This table contains 6 crystals of space group P-3m1 that contain ruthenium. Their mean nearest-neighbour distances were not taken from experiment but calculated with WC in SIESTA. The mean atomic mass is not a calculated result but follows directly from the chemical formula.

```
crystal   mean nearest-neighbour distance (Å)  mean atomic mass (u)
Zr2RuN3                                 2.207                 54.26
Al3CoRu2                                2.522                 57.00
NiRu5                                   2.594                 94.01
CoRu5                                   2.587                 94.05
Ru5Mo                                   2.657                100.22
RhRu5                                   2.632                101.38
```

Crystals with a higher mean atomic mass tend to have a larger mean nearest-neighbour distance as well. An exception to this tendency is CoRu5: its mean atomic mass is higher than that of NiRu5 (94.05 u against 94.01 u), yet its mean nearest-neighbour distance is smaller (2.587 Å against 2.594 Å). At the upper end of the range of mean nearest-neighbour distance lies Ru5Mo with 2.657 Å. At the lower end lies Zr2RuN3 with 2.207 Å.